So far I have finished 8 titanium vacancies. The table shows their maximum shift of a host atom, defect formation energy and outward shift of the neighbours, all calculated with PBEsol in the unnamed plane-wave code.

| crystal | crystal structure | defect | max. shift of a host atom (Å) | defect formation energy (eV) | mean outward shift of neighbours (Å) |
|---|---|---|---|---|---|
| Ti3SeS5 | – | Ti vacancy (next to 6 S), sheet, cell of 26 atoms | 1.38 | 5.7 | 0.28 |
| LiTi2O4 | spinel | Ti vacancy, cell of 27 atoms | 0.25 | 3.5 | 0.18 |
| Ti3SiC2 | P6_3/mmc | Ti vacancy (6-fold site), cell of 47 atoms | 0.08 | 7.8 | 0.08 |
| TiTaCN | R3m | Ti vacancy, cell of 27 atoms | 0.13 | 4.3 | 0.06 |
| TiB2 | P6/mmm | Ti vacancy, cell of 23 atoms | 0.01 | 2.6 | 0.00 |
| Ti3Ga | P6_3/mmc | Ti vacancy, cell of 23 atoms | 0.17 | 2.1 | -0.04 |
| HfTi7Si8 | Pm | Ti vacancy (site 1 of 7), cell of 31 atoms | 0.13 | 3.6 | -0.07 |
| TiSi | Pnma | Ti vacancy, cell of 31 atoms | 0.13 | 1.8 | -0.09 |

Of the crystals in the table, the Ti vacancy in Ti3SiC2 has the highest defect formation energy (7.8 eV) and the Ti vacancy in TiSi the lowest defect formation energy (1.8 eV). As far as I can see, the defect formation energy tends to follow the outward shift of the neighbours: where the outward shift of the neighbours is larger, the defect formation energy is usually higher too. The trend does not hold for the Ti vacancy in LiTi2O4 and the Ti vacancy in TiTaCN. Although the outward shift of the neighbours of the Ti vacancy in LiTi2O4 is larger (0.18 Å compared with 0.06 Å), its defect formation energy of 3.5 eV is lower than the 4.3 eV of the Ti vacancy in TiTaCN. The same kind of exception appears for the Ti vacancy in TiB2 and the Ti vacancy in HfTi7Si8. With 0.00 Å, the outward shift of the neighbours of the Ti vacancy in TiB2 is larger than the -0.07 Å of the Ti vacancy in HfTi7Si8, yet the defect formation energy of the Ti vacancy in TiB2, 2.6 eV, is lower than that of the Ti vacancy in HfTi7Si8, 3.6 eV.